# Calculated minimum direct gaps of crystals of space group I-4m2

For 10 crystals of space group I-4m2, the minimum direct gaps were calculated with SCAN. The calculations were run in VASP 6.6.1, and the results are collected in the table. The calculations were done on structures that had previously been relaxed with PBE. Unlike the other columns, the mean atomic mass follows directly from the formula.

| crystal | mean atomic mass (u) | minimum direct gap (eV) |
|---|---|---|
| ZrHfO4 | 55.62 | 4.775 |
| AlB2N3 | 15.10 | 4.105 |
| YTaO4 | 55.64 | 3.414 |
| NaAgPdH4 | 34.47 | 1.164 |
| VAlO4 | 23.65 | 0.957 |
| K5SrCaP3 | 41.61 | 0.768 |
| SiGe2 | 57.78 | 0.726 |
| Si2Sn | 58.29 | 0.532 |
| Sc2GeTe4 | 96.13 | 0.472 |
| YGeSbS4 | 58.79 | 0.287 |

The minimum direct gap of ZrHfO4, 4.775 eV, is the largest value in the table. At the other end, 0.287 eV is obtained for YGeSbS4. Crystals with a higher mean atomic mass tend to have a smaller minimum direct gap. This does not hold for every pair. ZrHfO4 has a higher mean atomic mass than VAlO4 (55.62 u against 23.65 u), but a larger minimum direct gap (4.775 eV against 0.957 eV). A further exception is seen for YTaO4 and K5SrCaP3, where YTaO4 has the higher mean atomic mass (55.64 u vs. 41.61 u) while its minimum direct gap, 3.414 eV, is larger than that of K5SrCaP3, 0.768 eV.

Not all of these crystals are necessarily possible to make. Calculations of this kind cannot show this, and some of the crystals exist only on paper.